Maximum shift of a host atom and outward shift of the neighbours for a set of silicon vacancies

The following table covers 14 silicon vacancies. The maximum shift of a host atom and outward shift of the neighbours given there were calculated in MACE 0.3.16 with MACE-MPA-0.

```
crystal    crystal structure                                                                 defect  max. shift of a host atom (Å)  mean outward shift of neighbours (Å)
Si5Ge4Sn                Imm2                             Si vacancy (site 4 of 5), cell of 49 atoms                           2.39                                  -0.6
SiGe2                   C2/m  Si vacancy, +0.5% biaxial strain in the (001) plane, cell of 35 atoms                           0.37                                  -0.3
SiGe                      Cm                             Si vacancy (site 6 of 6), cell of 35 atoms                           0.32                                  -0.3
Si                      Cmcm                             Si vacancy (site 1 of 3), cell of 59 atoms                           0.36                                  -0.2
ThHfSi2O8              I-4m2                             Si vacancy (site 1 of 2), cell of 35 atoms                           0.74                                  -0.2
SiGe7                   P3m1                                           Si vacancy, cell of 31 atoms                           0.45                                  -0.2
Cr3Si                  Pm-3n                                           Si vacancy, cell of 31 atoms                           0.05                                   0.0
CoNiSi4               P4/mmm                                           Si vacancy, cell of 23 atoms                           0.08                                   0.0
TaInSi2O8              I-4m2                             Si vacancy (site 2 of 2), cell of 35 atoms                           0.19                                   0.1
Si3SnO8                 Cmmm                             Si vacancy (site 2 of 2), cell of 23 atoms                           0.16                                   0.1
Sc2ZnSiO6             P2_1/c                                           Si vacancy, cell of 39 atoms                           0.32                                   0.2
NbSi2C3                 P3m1                             Si vacancy (site 1 of 2), cell of 23 atoms                           0.42                                   0.3
Si2GeN4                   Pm                             Si vacancy (site 4 of 4), cell of 27 atoms                           0.85                                   0.3
TaSiC2                  P3m1                             Si vacancy (site 3 of 3), cell of 35 atoms                           0.46                                   0.4
```

Across these crystals, the maximum shift of a host atom and the outward shift of the neighbours vary without any clear relation to each other.